The maximum atomic spin moment and gap between filled and empty levels of 15 nitrogen vacancies were computed at the HSE06@PBE level with GPAW 26.7.0. The table below collects the results. Structural relaxation had been done earlier with PBEsol, and those structures were used as input.

| crystal | crystal structure | defect | max. spin moment of an atom (μB) | gap between filled and empty levels (eV) |
|---|---|---|---|---|
| Hf3Ge3N8 | R3 | N vacancy (next to 1 Ge and 2 Hf), cell of 27 atoms | 0.2 | 0.7 |
| Al5GaN6 | P31m | N vacancy (site 3 of 3), cell of 35 atoms | 0.1 | 0.7 |
| Li12WMoN8 | P-4m2 | N vacancy (next to 6 Li and 1 Mo), cell of 43 atoms | 0.3 | 0.8 |
| Zr3Si3N8 | R3 | N vacancy (next to 2 Si), cell of 27 atoms | 0.1 | 0.9 |
| AlN | wurtzite | N vacancy, cell of 47 atoms | 0.1 | 0.9 |
| Si3Ge3N8 | C2 | N vacancy (site 3 of 4), cell of 27 atoms | 0.2 | 0.9 |
| Si5GeN8 | I-4 | N vacancy (next to 1 Ge and 2 Si), cell of 27 atoms | 0.2 | 1.0 |
| Al2GaN3 | Cmc2_1 | N vacancy (site 3 of 3), cell of 47 atoms | 0.1 | 1.1 |
| Al2GaB3N6 | Cm | N vacancy (next to 2 Al and 2 B), cell of 35 atoms | 0.1 | 1.1 |
| Al3NO3 | R-3m | N vacancy, cell of 55 atoms | 0.2 | 1.2 |
| AlB5N6 | R3 | N vacancy (site 1 of 4), cell of 47 atoms | 0.1 | 1.2 |
| AlBN2 | P3m1 | N vacancy (1-fold site), cell of 35 atoms | 0.1 | 1.5 |
| ZnCdC4S4N4 | I-4 | N vacancy, cell of 27 atoms | 0.2 | 1.9 |
| Na2LiN3O6 | Imm2 | N vacancy (2-fold site), cell of 23 atoms | 0.3 | 2.7 |
| NaNO3 | R-3c | N vacancy, cell of 39 atoms | 0.3 | 3.3 |

The mean gap between filled and empty levels was 2.4 eV for the 3 crystals that contain oxygen, and 1.1 eV for the rest. In these results, maximum atomic spin moment and gap between filled and empty levels did not appear to be related in any clear way.